**Calculated density of states near the Fermi level, distance to the site's neighbours and change in volume per atom for point defects in crystals that contain aluminium**

Here are 10 point defects in crystals that contain aluminium with their density of states near the Fermi level, distance to the site's neighbours and change in volume per atom. These values come from PBEsol calculations run in Quantum ESPRESSO.

```
crystal,crystal structure,defect,DOS within 0.4 eV of the Fermi level (states/eV per atom),mean distance to neighbours (Å),change in volume (%)
Zr2AlC,P6_3/mmc,"Cl-doped, cell of 32 atoms",0.411,2.4310,0.95
Ti2AlC,P6_3/mmc,25% Ge,0.379,2.8837,-1.17
Al4Cu,I4/mmm,25% Ge,0.394,2.8059,3.04
Mn2AlB2,Cmmm,10% C,0.616,1.6797,0.00
AlNi,CsCl type,"Pd-doped, cell of 32 atoms",0.456,2.5776,0.54
Sc3Al,P6_3/mmc,16.7% Y,1.287,3.1526,4.13
Al2Ni,CdI2 type,25% Cd,0.482,2.7195,6.53
Ta3Al2Mo3C4,P3m1,11.1% Nb,0.423,2.1570,0.42
AlAg,P3m1,25% Zn,0.316,2.8020,-1.48
Al2CoRu,R-3m,"Pd-doped, cell of 32 atoms",0.567,2.7159,1.20
```

In this set, Sc3Al with 16.7% Y has the largest distance to the site's neighbours, 3.1526 Å, and Mn2AlB2 with 10% C the smallest, 1.6797 Å. Sorting by distance to the site's neighbours doesn't put the change in volume per atom values in any recognisable order for this table.